How films with (110) faces compare in work function and density of states near the Fermi level

For 12 films with (110) faces, we calculate the work function and density of states near the Fermi level with PBEsol, running the calculations in GPAW, and collect the results in the table below. Before these calculations, PBE relaxes the crystal structures.

\begin{tabular}{lrrrr}
\hline
crystal & crystal structure & film & work function (eV) & DOS within 0.2 eV of the Fermi level (states/eV per atom) \\
\hline
LiAl(110) & – & 11 Å, Li at the surface & 4.0 & 0.236 \\
Ag(110) & fcc & 8.8 Å & 4.3 & 0.295 \\
TaC(110) & rock salt & 11.1 Å & 4.2 & 0.366 \\
WSiGe(110) & Cmcm & 12.1 Å & 4.6 & 0.403 \\
AlRh(110) & – & 8 Å, Al at the surface & 4.9 & 0.425 \\
CaMg3Cd2(110) & – & 8 Å, Ca at the surface & 2.5 & 0.498 \\
TaVC2(110) & P4/mmm & 6.5 Å & 3.9 & 0.655 \\
FeCo(110) & CsCl type & 8.0 Å & 4.2 & 0.745 \\
ScAg(110) & CsCl type & 9.7 Å & 3.7 & 1.094 \\
IrRu(110) & P4/mmm & 9.6 Å & 5.3 & 1.327 \\
CoCu2(110) & fluorite & 7.8 Å & 4.0 & 1.633 \\
Pt(110) & fcc & 4.2 Å & 5.4 & 2.686 \\
\hline
\end{tabular}

The largest work function belongs to Pt(110) (5.4 eV) and the smallest to CaMg3Cd2(110) (2.5 eV). Knowing the work function of a crystal here tells us little about its density of states near the Fermi level. With a work function of 5.3 eV against 5.4 eV, IrRu(110) and Pt(110) look alike, yet their densities of states near the Fermi level differ clearly: 1.327 states/eV per atom for IrRu(110), 2.686 states/eV per atom for Pt(110).